**Maximum shift of a host atom and outward shift of the neighbours calculated for point defects in crystals that contain tin**

The following table reports calculated maximum shift of a host atom and outward shift of the neighbours for 9 point defects in crystals that contain tin, obtained with PBEsol in the unnamed code.

| crystal | crystal structure | defect | max. shift of a host atom (Å) | mean outward shift of neighbours (Å) |
|---|---|---|---|---|
| Ba3Sn2PbO9 | P-3m1 | Sn vacancy, cell of 29 atoms | 0.290 | 0.08 |
| SnPb4TeSe4 | Cm | Sn-on-Se antisite (site 2 of 4), cell of 30 atoms | 0.072 | 0.01 |
| Ba2ZrSnO6 | P4/mmm | O vacancy (next to 2 Zr), cell of 29 atoms | 0.063 | 0.00 |
| SiGe2Sn | P3m1 | Si-on-Ge antisite (site 4 of 4), cell of 32 atoms | 0.044 | -0.04 |
| CuPd2Sn | P4/mmm | Sn vacancy, cell of 31 atoms | 0.092 | -0.05 |
| CdSn3Se4 | R-3m | Cd-on-Sn antisite (site 2 of 2), cell of 32 atoms | 0.086 | -0.09 |
| Si3Ge3SnC | Pmm2 | C vacancy, cell of 31 atoms | 0.721 | -0.11 |
| Sn4TeS7 | – | Sn vacancy (next to 6 S), sheet, cell of 35 atoms | 0.867 | -0.28 |
| NiCuAgSn | P2_1/m | Sn vacancy, cell of 31 atoms | 2.512 | -0.29 |

- Among the crystals considered, the Sn vacancy in Ba3Sn2PbO9 has the largest outward shift of the neighbours (0.08 Å), whereas the Sn vacancy in NiCuAgSn has the smallest outward shift of the neighbours (-0.29 Å).
- In general, the outward shift of the neighbours decreases as the maximum shift of a host atom increases, so that a larger maximum shift of a host atom mostly goes with a smaller outward shift of the neighbours.
- Comparing the Sn vacancy in Ba3Sn2PbO9 and the Si-on-Ge antisite in SiGe2Sn shows a deviation from this behaviour, since the Sn vacancy in Ba3Sn2PbO9 combines a larger maximum shift of a host atom (0.290 Å against 0.044 Å) with an outward shift of the neighbours that is larger (0.08 Å against -0.04 Å).